For each of 9 crystals that contain germanium, the workflow calculated the mean nearest-neighbour distance, bulk modulus, band gap and density with RPBE, using GPAW 26.7.0. The results are collected in the following table.

| crystal | structure | mean nearest-neighbour distance (Å) | bulk modulus (GPa) | band gap (eV) | density (g/cm³) |
|---|---|---|---|---|---|
| Ge4Te3S | Pm-3m | 2.9712 | 46.8 | 0.00 | 5.6 |
| Ge4TeS3 | Pm-3m | 2.8328 | 53.0 | 0.00 | 4.7 |
| SiGeSn2 | P-4m2 | 2.6729 | 46.4 | 0.00 | 4.7 |
| Ge3As4 | P-43m | 2.5284 | 42.6 | 0.31 | 4.9 |
| SiGe | zinc blende | 2.4477 | 70.0 | 0.72 | 3.7 |
| SiGe | P-6m2 | 2.4362 | 70.0 | 0.36 | 3.7 |
| GeC | rock salt | 2.1999 | 174.8 | 0.00 | 6.6 |
| GeSiC2 | P4/mmm | 2.1302 | 190.7 | 0.00 | 5.4 |
| GeO2 | rutile | 1.9110 | 193.2 | 0.98 | 5.8 |

The two properties tend to move in opposite directions: where the mean nearest-neighbour distance is larger, the bulk modulus is usually lower. A counterexample appears with Ge4Te3S and Ge3As4: with 2.9712 Å against 2.5284 Å, Ge4Te3S has the larger mean nearest-neighbour distance, and still its bulk modulus is higher, at 46.8 GPa compared with 42.6 GPa. Among all entries, GeO2 shows the highest bulk modulus and Ge3As4 the lowest bulk modulus, with values of 193.2 GPa and 42.6 GPa respectively.

As is common for RPBE, the calculated band gaps are typically smaller than measured band gaps.